Below: band gaps for 10 crystals that contain silicon, as calculated with HSE06 in the unnamed code. The calculations started from structures already relaxed with PBE. Mean atomic mass was not a result of the runs. It was worked out from each formula.

```
crystal               band gap (eV)  mean atomic mass (u)
Lu2Ru3Si5 (Ibam)               0.00                  79.4
Co4SiGe3 (R3)                  0.00                  60.2
VCoSi (half-Heusler)           1.51                  46.0
Si6GeSn (P-42m)                0.67                  45.0
SiGe2PbO8 (Pmmm)               1.73                  42.4
Si9Sn (I-4m2)                  0.83                  37.1
Si9Ge (I-4m2)                  1.11                  32.5
HfSi6C7 (R3m)                  1.67                  30.8
MoSiH2O6 (R-3)                 2.44                  22.2
MgSiN2 (I-42d)                 4.72                  20.1
```

Crystals with a higher mean atomic mass mostly had a smaller band gap. Against this tendency, the band gap of VCoSi (1.51 eV) was larger than that of Si9Sn (0.83 eV), even though VCoSi had the higher mean atomic mass (46.0 u against 37.1 u). The comparison of SiGe2PbO8 with Si9Ge likewise gave an exception. With 42.4 u, SiGe2PbO8 had the higher mean atomic mass (32.5 u for Si9Ge), but its band gap (1.73 eV) was larger than that of Si9Ge (1.11 eV).